Debye temperature and formation energy of selected crystals of three elements

For 15 crystals of three elements we give the Debye temperature and formation energy. All values were computed with PBEsol using VASP.

| crystal | structure | elastic Debye temperature (K) | formation energy (eV/atom) |
|---|---|---|---|
| TaNb2B6 | R-3m | 796 | -0.7650 |
| CoNiB2 | Amm2 | 726 | -0.3764 |
| Ti2TaGe6 | C222 | 475 | -0.4599 |
| MgTiS3 | R-3 | 426 | -1.3313 |
| ZrZn2Ga | P4/mmm | 410 | -0.4596 |
| Ga3As2N | Cmc2_1 | 391 | -0.3031 |
| GaW3C | Pm-3m | 382 | 0.2831 |
| V3CdN | Pm-3m | 381 | -0.4750 |
| Sr3SeO2 | P-3m1 | 350 | -2.4423 |
| SrCa2P2 | P-3m1 | 322 | -1.1447 |
| YScCu2 | Heusler | 299 | -0.2210 |
| Zn3CdSe4 | P3m1 | 240 | -0.6172 |
| Zn3Te2Se | I-4m2 | 237 | -0.4699 |
| MgHgS2 | R3m | 211 | -0.7867 |
| CdHg3S4 | Cm | 174 | -0.2828 |

The Debye temperature and the formation energy appear unrelated for these crystals. Of all the entries, TaNb2B6 has the highest Debye temperature, at 796 K. The lowest is that of CdHg3S4, at 174 K.